The minimum direct gaps of 13 crystals of space group R3m were computed with the unnamed plane-wave code, using HSE06, and are shown in the following table. Before these calculations, all structures were relaxed with r2SCAN. The mean atomic mass is given by the formula of each crystal and was not computed.

| crystal | mean atomic mass (u) | minimum direct gap (eV) |
|---|---|---|
| CuCSN | 30.4 | 3.8 |
| KLiNb2O6 | 32.8 | 3.4 |
| Sc3AlInN5 | 34.7 | 2.8 |
| AlB4As2P3 | 31.3 | 2.3 |
| AlInP2 | 50.9 | 2.3 |
| Al3GaInN5 | 33.6 | 2.3 |
| Cd5Se4S | 91.0 | 1.5 |
| Al3GaInAs5 | 64.0 | 1.3 |
| Al7Sb6As | 71.0 | 1.1 |
| Si3Ge11 | 63.1 | 1.1 |
| Ga3In2As2P3 | 68.2 | 1.0 |
| In7As6P | 91.7 | 0.5 |
| Ga2In3As5 | 85.9 | 0.4 |

The largest minimum direct gap in the table belongs to CuCSN, at 3.8 eV. The smallest belongs to Ga2In3As5, at 0.4 eV. As a rule, the minimum direct gap is smaller where the mean atomic mass is higher, though the rule is not strict. The tendency does not hold for Cd5Se4S and Ga3In2As2P3. With 91.0 u against 68.2 u, Cd5Se4S has the higher mean atomic mass, but with 1.5 eV against 1.0 eV, its minimum direct gap is larger. The mean minimum direct gap is 3.0 eV for the 3 crystals that contain nitrogen and 1.5 eV for all others.